Crystals that contain sulfur: density, band gap and mean nearest-neighbour distance

Below are density, band gap and mean nearest-neighbour distance for 9 crystals that contain sulfur. They come from calculations with PBEsol, carried out in Quantum ESPRESSO.

\begin{tabular}{lrrrr}
\hline
crystal & structure & density (g/cm³) & band gap (eV) & mean nearest-neighbour distance (Å) \\
\hline
SiS2 & P3\_221 & 2.431 & 2.2 & 2.1435 \\
CsRbSCl6 & P4\_2/mmc & 3.074 & 2.2 & 2.5870 \\
NaNbS3 & R3c & 3.355 & 0.7 & 2.3926 \\
Ba2Na2CS & P-6m2 & 4.107 & 0.4 & 2.7999 \\
BeCd3Se2S2 & P3m1 & 4.995 & 0.8 & 2.4050 \\
Ba2NiMoS6 & Fm-3m & 5.021 & 0.0 & 2.5156 \\
In4SeSO4 & P-6m2 & 6.964 & 0.0 & 2.3085 \\
VTl3Se3S & R3m & 7.064 & 1.4 & 2.5122 \\
SnPb4Se3S2 & R-3m & 7.720 & 0.0 & 2.9716 \\
\hline
\end{tabular}

With densities of 6.964 g/cm³ and 7.064 g/cm³, In4SeSO4 and VTl3Se3S are close in density, yet the band gap is 0.0 eV for In4SeSO4 and 1.4 eV for VTl3Se3S. Broadly, a higher density comes with a smaller band gap in this table, although the pattern is not strict. For VTl3Se3S and Ba2Na2CS the order is different: VTl3Se3S has the higher density (7.064 g/cm³ versus 4.107 g/cm³), while its band gap (1.4 eV) is larger than that of Ba2Na2CS (0.4 eV).

As is usual for PBEsol, the calculated band gaps are likely to be smaller than measured ones. Whether all of these crystals can be made is not something these calculations can tell. Some exist only on paper.